### Calculated values of distance to the site's neighbours and substitution energy for point defects in crystals that contain aluminium

We report the distance to the site's neighbours and substitution energy of 10 point defects in crystals that contain aluminium. Each value was calculated with MACE-MPA-0, as implemented in MACE.

| crystal | crystal structure | defect | mean distance to neighbours (Å) | substitution energy (eV) |
|---|---|---|---|---|
| Ti2AlN | P6_3/mmc | In-doped, cell of 32 atoms | 2.94 | 0.5 |
| Ti3Al | P6_3/mmc | Hf-doped, −2.25% biaxial strain in the (0001) plane, cell of 24 atoms | 2.86 | 0.5 |
| Al5CoW2 | P4/mmm | Ga-doped, cell of 32 atoms | 2.77 | 0.3 |
| Li2AlPd | F-43m | Zn-doped, cell of 32 atoms | 2.64 | 0.4 |
| MnAl2Si | P6_3/mmc | Zn-doped, cell of 32 atoms | 2.63 | 0.4 |
| Al3As2P | Imm2 | Cd-doped, cell of 30 atoms | 2.63 | 1.2 |
| BaAl2O4 | P6_322 | P-doped, cell of 42 atoms | 2.29 | 6.4 |
| CaAl2O4 | P2_1/m | Hg-doped, cell of 56 atoms | 2.23 | 9.6 |
| AlGaCu2O4 | P-3m1 | Sn-doped, −1.2% biaxial strain in the (0001) plane, cell of 32 atoms | 2.05 | 5.7 |
| Al5GaN6 | P3m1 | Ge-doped, cell of 48 atoms | 1.91 | 3.1 |

The highest substitution energy in the set belongs to Hg-doped CaAl2O4, at 9.6 eV, while Ga-doped Al5CoW2 has the lowest substitution energy, at 0.3 eV. The substitution energy mostly decreases as the distance to the site's neighbours increases. The trend does not hold for In-doped Ti2AlN and Ga-doped Al5CoW2. Although the distance to the site's neighbours of In-doped Ti2AlN is larger (2.94 Å compared with 2.77 Å), its substitution energy is higher, at 0.5 eV against 0.3 eV. The comparison of Hf-doped Ti3Al with Zn-doped Li2AlPd gives another counterexample. Of the two, Hf-doped Ti3Al has the larger distance to the site's neighbours, 2.86 Å against 2.64 Å. Its substitution energy, however, is higher than that of Zn-doped Li2AlPd, 0.5 eV against 0.4 eV. Crystals that contain oxygen, 3 in number, have a mean substitution energy of 7.2 eV, whereas the others have one of 0.9 eV.

All defects are treated as neutral, with energies given for atoms exchanged with the pure elements.